### Table of defect formation energy, maximum shift of a host atom and outward shift of the neighbours: zirconium vacancies

Using SevenNet 0.13.0 at the SevenNet-0 level, I obtained the defect formation energy, maximum shift of a host atom and outward shift of the neighbours of 14 zirconium vacancies, as listed below.

```
crystal,crystal structure,defect,defect formation energy (eV),max. shift of a host atom (Å),mean outward shift of neighbours (Å)
Zr2SiGeO8,I-4,"Zr vacancy (site 2 of 2), cell of 23 atoms",15.99,0.281,0.14
Sr2ZrHfO6,Pmna,"Zr vacancy, cell of 39 atoms",15.74,0.321,0.04
Zr3TiO8,I-42m,"Zr vacancy (8-fold site), cell of 23 atoms",15.60,0.501,0.23
Zr2HfTiO8,P-42m,"Zr vacancy, cell of 23 atoms",15.55,0.314,0.21
ZrHfO4,I4_1/a,"Zr vacancy, cell of 23 atoms",15.16,0.568,0.29
Ba2ZrSnO6,Fm-3m,"Zr vacancy, cell of 39 atoms",15.01,0.171,0.08
ZrO2,Pca2_1,"Zr vacancy, cell of 23 atoms",5.29,0.917,0.27
ZrTiN2,P4/mmm,"Zr vacancy, +1.5% biaxial strain in the (001) plane, cell of 31 atoms",3.51,0.096,0.03
ZrTiSi4,Amm2,"Zr vacancy, cell of 29 atoms",3.33,0.266,-0.10
Zr4Co7Ge6,Im-3m,"Zr vacancy, cell of 33 atoms",3.21,0.111,-0.06
ZrGa3,I4/mmm,"Zr vacancy, cell of 31 atoms",2.27,0.144,-0.08
ZrRu2,P6_3/mmc,"Zr vacancy, cell of 35 atoms",2.08,0.241,-0.03
ZrTiNO,R3m,"Zr vacancy, cell of 27 atoms",0.48,0.156,0.04
ZrVN2,P-3m1,"Zr vacancy, −4.5% biaxial strain in the (0001) plane, cell of 35 atoms",-0.44,0.124,0.11
```

In most cases, the crystal with the larger outward shift of the neighbours also has the larger maximum shift of a host atom. One counterexample is the Zr vacancy in ZrVN2 compared with the Zr vacancy in ZrTiSi4. Its outward shift of the neighbours is larger (0.11 Å versus -0.10 Å), while its maximum shift of a host atom is smaller (0.124 Å versus 0.266 Å). For these neutral defects, the energies assume that atoms are exchanged with the pure elements.